## Effective electron mass and band gap of crystals of three elements

The table below lists the effective electron mass and band gap of 14 crystals of three elements, all calculated with PBE in Quantum ESPRESSO.

| crystal | electron mass (mₑ) | band gap (eV) |
|---|---|---|
| Ga3In5O12 (P1) | 0.147 | 1.111 |
| Ag3PO4 (C2/c) | 0.590 | 0.467 |
| Al8AsP7 (R3m) | 0.333 | 1.284 |
| AlPO4 (P3_221) | 0.522 | 5.602 |
| CaCrO4 (I4_1/amd) | 1.402 | 2.277 |
| Mn2SO (R-3m) | 0.336 | 0.546 |
| ZrHf2O6 (C222) | 0.627 | 4.506 |
| CaCdF4 (R-3m) | 0.560 | 4.223 |
| AlInO3 (R-3) | 0.262 | 2.406 |
| Hf3Ge3N8 (P-6) | 0.326 | 1.507 |
| GeCO4 (C2) | 0.712 | 3.898 |
| Ba3HfO5 (I4/mcm) | 0.406 | 2.692 |
| MgHfO3 (Cmce) | 0.541 | 3.289 |
| Cu7AgO4 (R-3m) | 1.000 | 0.371 |

Of the crystals in the table, CaCrO4 has the largest effective electron mass (1.402 mₑ) and Ga3In5O12 the smallest effective electron mass (0.147 mₑ). In this table the effective electron mass and the band gap show no clear relation to each other.

Keep in mind that PBE tends to give band gaps smaller than the measured values.